For 15 crystals of space group Cmcm that contain oxygen, the table gives the volume per atom and formation energy as calculated with PBE+U in VASP.

| crystal | volume per atom (Å³) | formation energy (eV/atom) |
|---|---|---|
| CaMgV2O6 | 10.9 | −2.73 |
| VPO4 | 11.3 | −2.71 |
| CoAuO3 | 12.0 | −0.67 |
| VNiO3F2 | 12.3 | −1.99 |
| Cr2CdO5 | 12.4 | −1.77 |
| Ni2BiPO6 | 12.4 | −1.93 |
| Sr3FeIr2O9 | 12.9 | −2.15 |
| Mg2CoBiO6 | 13.2 | −1.90 |
| VNi2BiO6 | 13.5 | −1.76 |
| BaPr2Mn2O7 | 13.7 | −2.97 |
| Zr2FeO5 | 14.1 | −3.29 |
| Ca4MnAuO6 | 14.2 | −2.46 |
| La3MnNiO8 | 15.1 | −2.79 |
| Ba4CrCuO6 | 18.5 | −2.45 |
| Rb3MnCuO4 | 19.7 | −1.54 |

Between volume per atom and formation energy, the values in the table reveal no clear connection. Averaged over the 4 crystals that contain manganese, the volume per atom is 15.7 Å³. Over the remaining crystals it is 13.0 Å³.